Calculated density and formation energy for crystals that contain germanium

The table below covers 16 crystals that contain germanium. The density and formation energy in it were calculated with PET-OMAD-S, using UPET. You get the mean atomic mass straight from the formula, so it isn't a calculated result.

```
crystal,density (g/cm³),mean atomic mass (u),formation energy (eV/atom)
Ge5Pb3 (Cm),7.343,123,0.25
ZrGe2 (Fddd),7.418,79,-0.64
Si5Ge3SnC3 (P3m1),4.386,43,0.34
ZrSi5Ge3C3 (P3m1),4.168,40,0.20
AlGePbH (P3m1),6.841,77,0.14
VGe2Sb (R3m),6.927,79,0.15
MgGeAsP (I2_12_12_1),3.628,51,-0.26
Si6GeC5 (Pmm2),3.585,25,-0.05
CdAg5Ge2 (Pmm2),9.566,100,0.06
V4Ge5Sn (I-4),6.476,69,0.14
KGeSb (P6_3mc),4.136,78,-0.27
Si4Ge5Sn (I-4m2),4.381,59,0.04
Ge5SnN8 (Pm),5.424,42,-0.10
ZrTi2VSi2Ge2 (Pmm2),5.973,55,-0.49
Si10Ge5Sn (P1),3.676,48,0.04
SiGe2 (Imma),4.414,58,0.01
```

Among these crystals, Si5Ge3SnC3 has the highest formation energy, 0.34 eV/atom, while ZrGe2 has the lowest, -0.64 eV/atom. Density and formation energy don't seem to be connected in any clear way for these crystals.